Each of the 7 films with (010) faces in this table has its density of states near the Fermi level and work function given, calculated with PBEsol in GPAW 26.7.0 with local orbitals. Structure relaxation was done separately, with r2SCAN.

| crystal | crystal structure | film | DOS within 0.2 eV of the Fermi level (states/eV per atom) | work function (eV) |
|---|---|---|---|---|
| TiPtGe2(010) | Pmc2_1 | 6.4 Å | 0.6 | 4.89 |
| MoAsP(010) | Cmc2_1 | 5.7 Å | 0.7 | 4.86 |
| TiGe2(010) | Fddd | 6.4 Å | 0.5 | 4.65 |
| W2MoSi4Ge2(010) | C2/m | 9.1 Å | 0.5 | 4.49 |
| MoSiGe(010) | Fdd2 | 6.6 Å | 0.6 | 4.42 |
| WMoSi3Ge(010) | Amm2 | 9.1 Å | 0.5 | 4.40 |
| TaNb3O8(010) | Cmmm | 10.4 Å | 0.4 | 4.06 |

The work function ranges from 4.06 eV for TaNb3O8(010) up to 4.89 eV for TiPtGe2(010). Crystals with a higher density of states near the Fermi level mostly have a larger work function too. MoSiGe(010) and TiGe2(010) go against this. MoSiGe(010) has the higher density of states near the Fermi level, 0.6 states/eV per atom to 0.5 states/eV per atom, while its work function of 4.42 eV is smaller than the 4.65 eV of TiGe2(010).